# Calculated band gap, electron affinity and ionisation energy for films with (11-20) faces

For 15 films with (11-20) faces, the band gap, electron affinity and ionisation energy were calculated with r2SCAN in VASP and are given in the table. Structures relaxed beforehand with PBEsol were used.

```
crystal            crystal structure             film  band gap (eV)  electron affinity (eV)  ionisation energy (eV)
K4HgP2(11-20)                   R-3m           14.0 Å           0.86                     2.0                    2.82
AlN(11-20)                  wurtzite            9.3 Å           3.57                     2.5                    6.08
Zn4TeS3(11-20)                  P3m1            3.9 Å           3.40                     2.8                    6.16
SrZn2Sb2(11-20)                P-3m1            6.7 Å           0.66                     3.2                    3.88
Ge2Sn(11-20)                   P-3m1  6.3 Å, H-capped           1.32                     3.5                    4.78
AlBiO3(11-20)                    R3c           10.7 Å           2.53                     3.6                    6.10
Ga2AsP(11-20)                    R3m            3.9 Å           1.96                     3.7                    5.61
Sn5Te4Se(11-20)                 R-3m            8.8 Å           0.60                     3.9                    4.55
CdS(11-20)                  wurtzite           10.3 Å           2.22                     4.1                    6.32
Al4GaSb5(11-20)                  R3m            8.7 Å           0.88                     4.1                    5.02
LiGaS2(11-20)                   P3m1           15.2 Å           1.86                     4.2                    6.07
AlInAsP(11-20)                   R3m           10.2 Å           1.18                     4.3                    5.46
B2PN(11-20)                     P3m1            5.8 Å           1.10                     4.3                    5.42
Ga2AsN(11-20)                    R3m            7.2 Å           0.76                     4.4                    5.11
AlGa3As2P2(11-20)                R3m            9.8 Å           1.10                     4.4                    5.47
```

Where the band gap is larger, the ionisation energy is usually higher too. This does not hold for AlN(11-20) and CdS(11-20). The band gap of AlN(11-20) is larger, 3.57 eV against 2.22 eV, while its ionisation energy is lower, 6.08 eV against 6.32 eV.